Computed density of states near the Fermi level and work function of films that contain tellurium

Below are the density of states near the Fermi level and work function of 6 films that contain tellurium. All values were calculated with PBE using Quantum ESPRESSO.

```json
[
  {"crystal": "Te5S2(0001)", "crystal structure": "–", "film": "14 Å, S at the surface", "DOS within 0.2 eV of the Fermi level (states/eV per atom)": 0.3, "work function (eV)": 5.5},
  {"crystal": "Pt3Te4(10-11)", "crystal structure": "R-3m", "film": "3.4 Å", "DOS within 0.2 eV of the Fermi level (states/eV per atom)": 0.3, "work function (eV)": 5.0},
  {"crystal": "Mn2TeS(11-20)", "crystal structure": "R3m", "film": "6.3 Å", "DOS within 0.2 eV of the Fermi level (states/eV per atom)": 0.4, "work function (eV)": 5.0},
  {"crystal": "Nb2TeC(100)", "crystal structure": "Imm2", "film": "8.0 Å", "DOS within 0.2 eV of the Fermi level (states/eV per atom)": 0.6, "work function (eV)": 4.4},
  {"crystal": "YTe(11-20)", "crystal structure": "NiAs type", "film": "6.4 Å", "DOS within 0.2 eV of the Fermi level (states/eV per atom)": 0.8, "work function (eV)": 3.0},
  {"crystal": "Na6SiTe(11-20)", "crystal structure": "P-6m2", "film": "8.0 Å", "DOS within 0.2 eV of the Fermi level (states/eV per atom)": 0.5, "work function (eV)": 2.9}
]
```

As a rule, a higher density of states near the Fermi level goes with a smaller work function in this table, though not in every case. Nb2TeC(100) and Na6SiTe(11-20) go against this tendency. The density of states near the Fermi level of Nb2TeC(100) is higher (0.6 states/eV per atom against 0.5 states/eV per atom), but its work function is larger (4.4 eV against 2.9 eV). Work function ranges from 2.9 eV for Na6SiTe(11-20) to 5.5 eV for Te5S2(0001).